Calculated distance to the site's neighbours and maximum gap near the Fermi level of niobium-doped crystals

Calculations with r2SCAN+rVV10 in the unnamed plane-wave code have given us the distance to the site's neighbours and maximum gap near the Fermi level of 9 niobium-doped crystals, which are set out in the table below.

| crystal | crystal structure | defect | mean distance to neighbours (Å) | max. gap near the Fermi level (eV) |
|---|---|---|---|---|
| CaF2 | fluorite | Nb-doped, cell of 24 atoms | 2.31 | 6.28 |
| LaVO4 | P2_1/c | Nb-doped, cell of 24 atoms | 1.85 | 3.90 |
| ZnSnO3 | R-3 | Nb-doped, cell of 40 atoms | 2.02 | 2.31 |
| CaMo2PbO8 | I-4 | Nb-doped, cell of 24 atoms | 1.87 | 2.17 |
| TiNiO3 | R-3 | Nb-doped, cell of 40 atoms | 2.01 | 2.00 |
| Ag2WSe4 | – | Nb-doped, sheet, cell of 28 atoms | 2.44 | 1.22 |
| TiSn3S8 | R-3m | Nb-doped, cell of 48 atoms | 2.48 | 0.71 |
| PbTe | rock salt | Nb-doped, cell of 32 atoms | 3.03 | 0.54 |
| InP | wurtzite | Nb-doped, cell of 36 atoms | 2.47 | 0.53 |

The largest maximum gap near the Fermi level in the table belongs to Nb-doped CaF2 (6.28 eV), and the smallest to Nb-doped InP (0.53 eV). There is a general tendency for the distance to the site's neighbours to be smaller where the maximum gap near the Fermi level is larger, even if not every crystal follows it. This tendency does not hold everywhere. Nb-doped CaF2 has a larger maximum gap near the Fermi level than Nb-doped CaMo2PbO8 (6.28 eV against 2.17 eV), yet its distance to the site's neighbours of 2.31 Å is larger than the 1.87 Å of Nb-doped CaMo2PbO8.